We calculated the band gap and mean nearest-neighbour distance for 10 crystals of space group R3m with rev-vdW-DF2 in VASP, and the results are listed below.

| crystal | band gap (eV) | mean nearest-neighbour distance (Å) |
|---|---|---|
| TaSi3SnC3 | 0.0 | 2.02 |
| Co2PF | 0.0 | 2.07 |
| GaSbTe2Se | 0.0 | 2.87 |
| NiSO | 0.0 | 2.05 |
| Ge2As2Te4S | 0.3 | 2.78 |
| Ge2Sb2Te4S | 0.3 | 2.89 |
| Ge2Bi2Te4S | 0.4 | 2.93 |
| ZnSnSeS | 0.8 | 2.50 |
| WTe2 | 0.9 | 2.74 |
| WO2 | 1.0 | 2.05 |

The band gap does not follow the mean nearest-neighbour distance in any clear way for these crystals. For Co2PF, the mean nearest-neighbour distance is 2.07 Å and the band gap is 0.0 eV. For WO2, the mean nearest-neighbour distance is close at 2.05 Å, but the band gap is clearly different at 1.0 eV.